### Net spin moment per atom and formation energy of crystals of space group Cmme

We ran PBE calculations in VASP on 7 crystals of space group Cmme, and the table shows the resulting net spin moment per atom and formation energy. Unlike the other columns, the mean atomic mass comes straight from the formula rather than from the calculations.

```
crystal  mean atomic mass (u)  net moment per atom (μB)  formation energy (eV/atom)
FeAuTeO                    99                     0.000                       −0.31
CoRu                       80                     1.155                        0.38
FeAuSO                     75                     0.000                       −0.19
Fe4PdRu                    72                     1.891                        0.11
HfVCo7                     71                     0.785                       −0.12
CoCu                       61                     0.856                        0.12
FeCo                       57                     2.148                        0.01
```

On the whole, the net spin moment per atom follows the formation energy: where the formation energy is higher, the net spin moment per atom tends to be larger too. One exception to this is CoRu, which has a higher formation energy than FeCo (0.38 eV/atom against 0.01 eV/atom), yet its net spin moment per atom of 1.155 μB is smaller than the 2.148 μB of FeCo.